Table of outward shift of the neighbours, maximum shift of a host atom and defect formation energy for point defects in crystals that contain selenium

Here are 10 point defects in crystals that contain selenium. The outward shift of the neighbours, maximum shift of a host atom and defect formation energy in each row come from PBE+D3(BJ) calculations run in VASP.

```
crystal    crystal structure                                             defect  mean outward shift of neighbours (Å)  max. shift of a host atom (Å)  defect formation energy (eV)
HfTiSe4                P-3m1                       Ti vacancy, cell of 23 atoms                                 -0.02                           0.09                         5.783
TaSnSe2S2               P3m1                       Ta vacancy, cell of 23 atoms                                  0.00                           0.12                         3.393
TaMoSe2S2               P3m1         S vacancy (next to 3 Ta), cell of 23 atoms                                 -0.09                           0.11                         3.380
TaNbSe2S2              P-6m2                       Se vacancy, cell of 23 atoms                                  0.20                           0.39                         2.466
Pt4Te3Se5               P3m1  Te-on-Pt antisite (site 1 of 4), cell of 36 atoms                                  0.24                           0.31                         1.554
TaWSeS3                 P3m1                 W-on-Ta antisite, cell of 24 atoms                                 -0.03                           0.03                         0.654
Sn2Te2SeS               P3m1  Sn-on-Te antisite (site 2 of 2), cell of 24 atoms                                  0.01                           0.24                        -0.227
BiSbTe2Se                R3m                Bi-on-Sb antisite, cell of 35 atoms                                  0.05                           0.08                        -0.288
NbWSe2S2                P3m1  S-on-Se antisite (next to 3 Nb), cell of 24 atoms                                 -0.03                           0.03                        -0.563
WSeS                   P-6m2   S-on-Se antisite (site 1 of 2), cell of 36 atoms                                 -0.03                           0.03                        -0.627
```

- Crystals with a larger maximum shift of a host atom mostly have a larger outward shift of the neighbours too.
- The Ta vacancy in TaSnSe2S2 and the Bi-on-Sb antisite in BiSbTe2Se go against this. The Ta vacancy in TaSnSe2S2 has the larger maximum shift of a host atom, 0.12 Å to 0.08 Å, while its outward shift of the neighbours of 0.00 Å is smaller than the 0.05 Å of the Bi-on-Sb antisite in BiSbTe2Se.
- Compare the S vacancy in TaMoSe2S2 with the W-on-Ta antisite in TaWSeS3 as well. The maximum shift of a host atom is larger for the S vacancy in TaMoSe2S2 (0.11 Å) than for the W-on-Ta antisite in TaWSeS3 (0.03 Å), and still the outward shift of the neighbours of the S vacancy in TaMoSe2S2 is smaller: -0.09 Å against -0.03 Å.
- If we group by whether the crystals contain tellurium, the 3 that do average 0.10 Å in outward shift of the neighbours, and the others 0.00 Å.
- The outward shift of the neighbours ranges from -0.09 Å for the S vacancy in TaMoSe2S2 up to 0.24 Å for the Te-on-Pt antisite in Pt4Te3Se5.

Neutral defects only, with atoms exchanged with the pure elements.